The table below lists the calculated maximum shift of a host atom, defect formation energy and outward shift of the neighbours of 13 point defects in crystals that contain indium. All values were obtained with PBEsol in VASP.

| crystal | crystal structure | defect | max. shift of a host atom (Å) | defect formation energy (eV) | mean outward shift of neighbours (Å) |
|---|---|---|---|---|---|
| In2SbP | P-4m2 | P vacancy, cell of 31 atoms | 0.55 | 2.1 | -0.324 |
| In3Au2Sb | R3m | Au vacancy (next to 7 In and 1 Sb), +2% biaxial strain in the (0001) plane, cell of 23 atoms | 0.27 | 1.0 | -0.153 |
| ZnIn2Se4 | I-4 | Zn-on-In antisite (site 1 of 2), cell of 35 atoms | 0.15 | 0.9 | -0.143 |
| Ga2InN3 | P6_3mc | N vacancy (next to 1 Ga and 3 In), cell of 35 atoms | 0.20 | 1.5 | -0.070 |
| Sc3In | Cu3Au type | Sc vacancy, cell of 31 atoms | 0.11 | 1.4 | -0.051 |
| YSc2In2N5 | R3m | Sc-on-In antisite (site 1 of 2), cell of 30 atoms | 0.07 | -4.1 | -0.042 |
| AlInSbP | Pmm2 | In-on-Sb antisite, cell of 32 atoms | 0.43 | 1.5 | -0.031 |
| InAgAu | half-Heusler | Au-on-Ag antisite, cell of 24 atoms | 0.01 | -0.1 | 0.009 |
| InSbTe3 | – | Te vacancy (next to 3 In and 3 Sb), sheet, cell of 19 atoms | 0.37 | 1.5 | 0.010 |
| Sc3Al2InN6 | C2 | Sc-on-Al antisite (site 2 of 2), cell of 36 atoms | 0.08 | -1.5 | 0.075 |
| In3Sb2As | P3m1 | In-on-As antisite, cell of 24 atoms | 0.13 | 1.5 | 0.086 |
| Sc2GaIn2N5 | R3m | Sc vacancy (site 1 of 2), cell of 29 atoms | 0.14 | 9.1 | 0.138 |
| AlIn3SbAs3 | R3m | Sb-on-Al antisite, cell of 32 atoms | 0.33 | 1.8 | 0.226 |

There is a general tendency for the maximum shift of a host atom to be larger in crystals whose defect formation energy is higher. Against this trend, the Sc vacancy in Sc2GaIn2N5 has a higher defect formation energy than the In-on-Sb antisite in AlInSbP (9.1 eV versus 1.5 eV), and still the maximum shift of a host atom of the Sc vacancy in Sc2GaIn2N5 is smaller: 0.14 Å against 0.43 Å. A further exception appears for the In-on-As antisite in In3Sb2As and the Au vacancy in In3Au2Sb. Here the In-on-As antisite in In3Sb2As has a higher defect formation energy, 1.5 eV compared with 1.0 eV, but a maximum shift of a host atom that is smaller, 0.13 Å compared with 0.27 Å. Among the entries, 6 contain antimony. Their mean maximum shift of a host atom is 0.35 Å, compared with 0.11 Å for the rest. At the upper end of the maximum shift of a host atom column stands the P vacancy in In2SbP with 0.55 Å. At the lower end stands the Au-on-Ag antisite in InAgAu with 0.01 Å. Defect energies here refer to neutral defects and to exchange of atoms with the pure elements.